Point defects in crystals that contain gallium compared by defect formation energy and outward shift of the neighbours

Here we have 14 point defects in crystals that contain gallium, and for each one the defect formation energy and outward shift of the neighbours were calculated with PET-OMat-S, using UPET.

```
crystal      crystal structure                                                defect  defect formation energy (eV)  mean outward shift of neighbours (Å)
ScAl3Ga2N6                  Cm     Sc-on-Ga antisite (site 1 of 2), cell of 36 atoms                         -2.09                                   0.1
Ga3Pt2                   P-3m1            Ga vacancy (6-fold site), cell of 29 atoms                          0.09                                   0.0
GaInN2                     R3m                   In-on-Ga antisite, cell of 28 atoms                          0.86                                   0.2
LaMgGa                   P-62m                   Mg-on-La antisite, cell of 27 atoms                          1.12                                   0.0
GaIn6Sb7                   R3m     In-on-Sb antisite (site 5 of 7), cell of 42 atoms                          1.22                                   0.0
GaIn2Sb3                  P3m1  Sb vacancy (next to 1 Ga and 3 In), cell of 23 atoms                          1.99                                  -0.2
LiGaPd2                Heusler                          Ga vacancy, cell of 31 atoms                          2.29                                   0.0
GaSb                  wurtzite                          Sb vacancy, cell of 35 atoms                          2.61                                  -0.1
Li2AlGaTe4                 I-4                          Al vacancy, cell of 31 atoms                          2.88                                  -0.3
GaAlAs2                   P3m1            As vacancy (site 1 of 6), cell of 47 atoms                          3.51                                  -0.2
Al3Ga3SbAs5               P3m1            As vacancy (site 2 of 5), cell of 35 atoms                          3.60                                  -0.2
Al5GaP6                     Cm             P vacancy (site 5 of 6), cell of 35 atoms                          3.63                                  -0.1
Al4Ga3As7                  R3m            As vacancy (site 7 of 7), cell of 41 atoms                          3.70                                  -0.2
AlGaInP3                  P3m1   P vacancy (next to 3 Al and 1 Ga), cell of 35 atoms                          3.77                                  -0.1
```

Of all the crystals here, the defect formation energy is highest for the P vacancy in AlGaInP3 (3.77 eV) and lowest for the Sc-on-Ga antisite in ScAl3Ga2N6 (-2.09 eV). Looking across the table, a higher defect formation energy tends to come with a smaller outward shift of the neighbours.

An exception is the P vacancy in AlGaInP3: its defect formation energy is higher than that of the Al vacancy in Li2AlGaTe4 (3.77 eV against 2.88 eV), yet its outward shift of the neighbours is larger (-0.1 Å against -0.3 Å). Likewise, if you compare the P vacancy in Al5GaP6 with the Sb vacancy in GaIn2Sb3, you find that the defect formation energy of the P vacancy in Al5GaP6 is higher, at 3.63 eV versus 1.99 eV, but the outward shift of the neighbours of the P vacancy in Al5GaP6 (-0.1 Å) is larger than that of the Sb vacancy in GaIn2Sb3 (-0.2 Å). The 3 crystals that contain arsenic have a mean defect formation energy of 3.60 eV, while the others average 1.67 eV. All the defects are neutral, with energies taken for atoms exchanged with the pure elements.